**Data on Debye temperature and formation energy for crystals that contain gold**

Using VASP 6.6.1 with PBE, we calculated the Debye temperature and formation energy of 7 crystals that contain gold, and the results are collected in the table.

<table>
<tr><th>crystal</th><th>elastic Debye temperature (K)</th><th>formation energy (eV/atom)</th></tr>
<tr><td>NaAuHg (P-6m2)</td><td>114.06</td><td>−0.25</td></tr>
<tr><td>Ni2AuIr (Pmmm)</td><td>305.38</td><td>0.10</td></tr>
<tr><td>MgAuSn (half-Heusler)</td><td>213.31</td><td>−0.45</td></tr>
<tr><td>K4AgAuBi2 (C2/m)</td><td>121.61</td><td>−0.39</td></tr>
<tr><td>Ta3Au (Pm-3n)</td><td>258.00</td><td>−0.04</td></tr>
<tr><td>Sc2AgAu (Heusler)</td><td>247.55</td><td>−0.56</td></tr>
<tr><td>ScAuGe (half-Heusler)</td><td>261.64</td><td>−0.70</td></tr>
</table>

Values of formation energy range from −0.70 eV/atom for ScAuGe up to 0.10 eV/atom for Ni2AuIr. Between Debye temperature and formation energy, the table shows no evident link. Ta3Au and ScAuGe have nearly the same Debye temperature (258.00 K and 261.64 K) but clearly different formation energy: −0.04 eV/atom against −0.70 eV/atom.